Values of band gaps are given for 12 crystals of space group P-4m2 that contain oxygen. They were obtained from r2SCAN calculations run in VASP. The atomic positions and cell shapes come from an earlier relaxation with PBEsol. The mean atomic mass is not a calculated result. It follows from the chemical formula.

```
crystal    band gap (eV)  mean atomic mass (u)
CdCuO2             0.000                  52.0
LuTaO4             2.902                  70.0
Hf3VO8             0.000                  59.5
Zr2HfNbO8          0.000                  48.5
LaNbO4             1.748                  49.3
ScNbO4             2.240                  33.6
Hf3WO8             0.000                  70.6
Mg2ZnCdO4          1.836                  36.3
ZnCdO2             0.371                  52.4
ZrHf2TiO8          2.713                  52.0
YNbO4              2.075                  41.0
Zr2TaGeO8          0.000                  47.0
```

Sorting by mean atomic mass does not bring the values of band gap into any recognizable order. Values of band gap along a group: ScNbO4 2.240 eV, YNbO4 2.075 eV, LaNbO4 1.748 eV. Each step down the group reduces the band gap. Calculations of this kind do not show whether all of these crystals can be made. Some of them exist only on paper.